Calculated values of maximum atomic spin moment, outward shift of the neighbours and maximum shift of a host atom for 13 arsenic vacancies in crystals that contain arsenic follow. All runs used PBE in VASP.

| crystal | crystal structure | defect | max. spin moment of an atom (μB) | mean outward shift of neighbours (Å) | max. shift of a host atom (Å) |
|---|---|---|---|---|---|
| Co2Cu2SbAs | P4mm | As vacancy, cell of 23 atoms | 0.00 | −0.05 | 0.209 |
| Sr2TlAsI2 | P-6m2 | As vacancy, +0.75% biaxial strain in the (0001) plane, cell of 23 atoms | 0.02 | 0.25 | 0.643 |
| Al5AsP4 | I-4 | As vacancy, cell of 39 atoms | 0.04 | −0.23 | 0.251 |
| AlAs | I-4m2 | As vacancy, +1.5% biaxial strain in the (001) plane, cell of 31 atoms | 0.04 | −0.21 | 0.228 |
| Al4SbAs2P | Pm | As vacancy (site 1 of 2), cell of 31 atoms | 0.04 | −0.20 | 0.540 |
| Al4AsP3 | Amm2 | As vacancy, −1% biaxial strain in the (001) plane, cell of 31 atoms | 0.06 | −0.19 | 0.468 |
| Al3Ga2As3P2 | Cm | As vacancy (site 2 of 3), cell of 29 atoms | 0.20 | −0.24 | 0.283 |
| Ba2As2Se5 | P2_1 | As vacancy (site 4 of 4), cell of 35 atoms | 0.20 | 0.25 | 0.782 |
| B5AsP2N2 | Cm | As vacancy, cell of 39 atoms | 0.24 | −0.07 | 0.481 |
| La2AlCo2As | P4mm | As vacancy, cell of 23 atoms | 0.34 | 0.06 | 0.114 |
| Cs3As5O9 | P31m | As vacancy (site 2 of 2), cell of 33 atoms | 0.45 | −0.10 | 1.163 |
| MnPdAs | P-62m | As vacancy (next to 3 Mn and 6 Pd), cell of 26 atoms | 3.92 | −0.20 | 0.391 |
| MnCuAs | P4/nmm | As vacancy, cell of 23 atoms | 3.92 | −0.11 | 0.294 |

The maximum atomic spin moment does not follow the maximum shift of a host atom in any clear way here.